## Summary of electron mean free path at 300 K and electron–phonon coupling constant in crystals that contain molybdenum

For 11 crystals that contain molybdenum, electron mean free path at 300 K and electron–phonon coupling constant were calculated with PBEsol in the unnamed code and are tabulated below.

\begin{tabular}{lrrr}
\hline
crystal & structure & electron mean free path at 300 K (nm) & electron–phonon coupling λ \\
\hline
Zr3MoN4 & P-6m2 & 1.7 & 1.634 \\
TiMoN2 & P-6m2 & 2.2 & 0.823 \\
TiNbMo2N4 & P3m1 & 3.1 & 0.619 \\
V3Al2MoN2 & P3m1 & 3.2 & 0.542 \\
PtRhMo2 & P4mm & 9.1 & 0.474 \\
WMo & Cmmm & 15.0 & 0.344 \\
WMoGeC & P3m1 & 7.4 & 0.337 \\
TiAl2Mo3C2 & P3m1 & 8.4 & 0.277 \\
NbMo3 & P2/m & 18.1 & 0.273 \\
TaMo3 & P4/mmm & 18.5 & 0.259 \\
TaW5Mo2 & I4/mmm & 21.4 & 0.233 \\
\hline
\end{tabular}

Broadly, a crystal with a longer electron mean free path at 300 K has a smaller electron–phonon coupling constant. This does not hold for PtRhMo2 and WMoGeC. Although PtRhMo2 has the longer electron mean free path at 300 K (9.1 nm against 7.4 nm), its electron–phonon coupling constant of 0.474 is larger than the 0.337 of WMoGeC. Of all entries, TaW5Mo2 has the longest electron mean free path at 300 K, at 21.4 nm, and Zr3MoN4 the shortest, at 1.7 nm. For the 4 entries that contain nitrogen, the mean electron mean free path at 300 K comes to 2.6 nm, compared with 14.0 nm for the rest.